**Density and lattice parameter a for crystals with the zinc-blende structure that contain oxygen**

For 9 crystals with the zinc-blende structure that contain oxygen, the table shows density and lattice parameter a. These are results of LDA calculations run in VASP. Mean atomic mass is taken from the formula rather than calculated. With LDA, calculated volumes usually come out slightly small, which makes the densities slightly high.

| crystal | mean atomic mass (u) | density (g/cm³) | a (Å) |
|---|---|---|---|
| CoO | 37.5 | 6.33 | 4.28 |
| CuO | 39.8 | 6.22 | 4.40 |
| MgO | 20.2 | 2.90 | 4.52 |
| AgO | 61.9 | 7.07 | 4.88 |
| CaO | 28.0 | 2.76 | 5.13 |
| GdO | 86.6 | 7.91 | 5.26 |
| SnO | 67.4 | 5.96 | 5.32 |
| SrO | 51.8 | 4.16 | 5.49 |
| PbO | 111.6 | 8.85 | 5.51 |

On the whole, the lattice parameter a is larger where the mean atomic mass is higher. CoO goes against this. Its mean atomic mass is higher than that of MgO (37.5 u against 20.2 u), yet its lattice parameter a is smaller (4.28 Å against 4.52 Å). The smallest lattice parameter a is that of CoO, 4.28 Å. The largest is that of PbO, 5.51 Å.